**Data memo: mean nearest-neighbour distance and minimum direct gap of crystals that contain germanium**

The table lists the mean nearest-neighbour distance and minimum direct gap of 17 crystals that contain germanium, calculated with PBE in Quantum ESPRESSO.

```
crystal,mean nearest-neighbour distance (Å),minimum direct gap (eV)
HfGe (zinc blende),2.65,0.19
Sc2GeTe4 (I-4m2),2.91,0.21
SiGe2 (P3m1),2.43,0.55
Ca2Ge (antifluorite),3.12,0.58
GeSn3O8 (Cmmm),2.00,0.64
GeSn3O8 (I-42m),1.95,0.75
GeSn3O8 (Cm),1.95,0.95
CsGeI3 (R3m),3.09,1.01
Si5GeC4 (I-4),1.96,1.06
TiGeO4 (Cmmm),1.93,1.23
ZrGe3O8 (Amm2),1.88,2.08
GeSnO3 (cubic perovskite),2.19,2.44
GeCO4 (F-43m),1.44,3.15
GeSiC2 (P6_3mc),1.92,3.20
Si3Ge3N8 (Cc),1.77,3.32
ZrHfGe2O8 (I-4),1.85,3.99
Zr2SiGeO8 (I-4),1.80,4.16
```

The mean nearest-neighbour distance is largest for Ca2Ge, at 3.12 Å, and smallest for GeCO4, at 1.44 Å. The mean nearest-neighbour distance and the minimum direct gap tend to move in opposite directions. Where the mean nearest-neighbour distance is larger, the minimum direct gap is mostly smaller. The tendency does not hold for GeSnO3 and GeSn3O8 (I-42m). Although GeSnO3 has the larger mean nearest-neighbour distance, 2.19 Å against 1.95 Å, its minimum direct gap of 2.44 eV is larger than the 0.75 eV of GeSn3O8 (I-42m). GeSn3O8 (I-42m) and GeSiC2 have nearly the same mean nearest-neighbour distance (1.95 Å and 1.92 Å) but clearly different minimum direct gaps (0.75 eV and 3.20 eV).